Results for crystals of space group Imm2: density and formation energy

The following values are calculated, not measured: density and formation energy for 18 crystals of space group Imm2, obtained with r2SCAN in GPAW.

```
crystal      density (g/cm³)  formation energy (eV/atom)
AlGa4Sb3As2             5.18                      -0.327
B3PN2                   3.28                      -0.557
Ge3C                    5.60                       0.420
Ta2W2Si7Ge              9.74                      -0.287
Au2GeSe3                7.65                      -0.047
Ca3ZnO4                 3.41                      -2.643
SrCaZr2O6               5.00                      -3.583
Al2BAsP2                3.08                      -0.453
In2B3N5                 6.16                      -0.310
Pd3Rh5W                13.04                      -0.081
CsRbPdIBr5              4.50                      -1.257
Hf2Ti3C2N3              8.75                      -1.570
BaSrSn2Se6              5.34                      -1.070
Ta2AsP                 11.70                      -0.827
LaYRh2As2               7.67                      -1.248
Si5GeC4                 3.61                      -0.004
AlGa2As3                4.72                      -0.514
Ti2Mo2CN                6.87                      -0.685
```

At the upper end of the formation energy values is Ge3C with 0.420 eV/atom. At the lower end is SrCaZr2O6 with -3.583 eV/atom. The density does not follow the formation energy in any recognisable pattern here. The 4 crystals that contain germanium have a mean formation energy of 0.021 eV/atom, against -1.080 eV/atom for the others.